## Refractive index and density of crystals that contain indium from calculation

We calculated the refractive index and density of 7 crystals that contain indium with PBE as implemented in VASP 6.6.1, and the table that follows reports the values obtained.

| crystal | long-wavelength refractive index | density (g/cm³) |
|---|---|---|
| AlInP2 (R3m) | 3.067 | 3.60 |
| ScAlInN3 (P3m1) | 2.883 | 5.75 |
| Al3InN4 (C2/m) | 2.486 | 5.41 |
| Ga3InO6 (R3) | 2.171 | 6.44 |
| LuGaIn2O6 (P-6m2) | 2.154 | 7.17 |
| InHO2 (Pmn2_1) | 2.072 | 5.90 |
| AlInO3 (R3c) | 2.056 | 5.98 |

- At the upper end of the refractive index values stands AlInP2 with 3.067, and at the lower end stands AlInO3 with 2.056.
- As a rule, though not without exceptions, the crystals with a higher density are those with a lower refractive index.
- One pair that departs from this trend is Ga3InO6 and InHO2. Although the density of Ga3InO6 is higher (6.44 g/cm³ compared with 5.90 g/cm³), its refractive index of 2.171 is higher than the 2.072 found for InHO2.
- The mean refractive index amounts to 2.113 among the 4 crystals that contain oxygen and to 2.812 among the remaining ones.